### Computed electron affinity, minimum direct gap and ionisation energy for films that contain oxygen

Using VASP at the revTPSS level, the electron affinity, minimum direct gap and ionisation energy were worked out for 20 films that contain oxygen, as the table shows. The atomic positions and cells came from an earlier relaxation with r2SCAN.

```
crystal       crystal structure    film  electron affinity (eV)  minimum direct gap (eV)  ionisation energy (eV)
KClO3(010)               P2_1/m   5.6 Å                     1.0                    5.976                    6.91
HfSiO4(100)             P-42_1m   9.0 Å                     2.6                    4.778                    7.37
Al2O3(100)                 C2/m  11.5 Å                     2.3                    4.770                    6.89
Li2SiO3(110)             Cmc2_1   9.3 Å                     1.2                    4.578                    5.71
Y2Si2O7(010)             P2_1/c  16.2 Å                     1.9                    4.462                    6.41
YOF(100)                 P4/nmm   9.5 Å                     1.0                    4.346                    4.81
MgSiO3(0001)                R-3  13.7 Å                     0.8                    4.250                    4.88
ZrHfO4(010)                  Pc  10.5 Å                     2.9                    4.229                    7.11
PbSO3(010)               P2_1/m   5.3 Å                     2.6                    3.615                    6.17
KNO3(11-20)                 R3m  11.0 Å                     2.7                    3.329                    6.08
MgTi2O5(001)               Cmcm   5.0 Å                     3.0                    3.197                    5.92
NaNO2(110)                 Imm2  15.2 Å                     3.1                    2.730                    5.73
ScTaO4(010)                 P-1  15.3 Å                     1.0                    2.510                    3.49
GeSnO4(100)             P-42_1m   9.2 Å                     6.1                    1.879                    7.95
V2O5(010)                  Pmmn  17.5 Å                     5.5                    1.563                    6.58
SiGeO4(001)             P-42_1m  16.8 Å                     5.0                    1.269                    6.28
TaRhO4(110)              I4_1md   4.7 Å                     6.1                    1.259                    7.17
Ag4WO4(110)              I4/mmm   9.9 Å                     3.7                    1.059                    4.74
Ag2O(111)                 Pn-3m  11.1 Å                     4.5                    0.371                    4.88
Sr2PdO3(010)               Immm   8.0 Å                     3.0                    0.229                    3.21
```

The minimum direct gap and the electron affinity tended to move in opposite directions in this table. The tendency did not hold for GeSnO4(100) and Sr2PdO3(010). Although GeSnO4(100) had the larger minimum direct gap, 1.879 eV against 0.229 eV, its electron affinity was larger (6.1 eV against 3.0 eV). The largest minimum direct gap belonged to KClO3(010) (5.976 eV), the smallest to Sr2PdO3(010) (0.229 eV).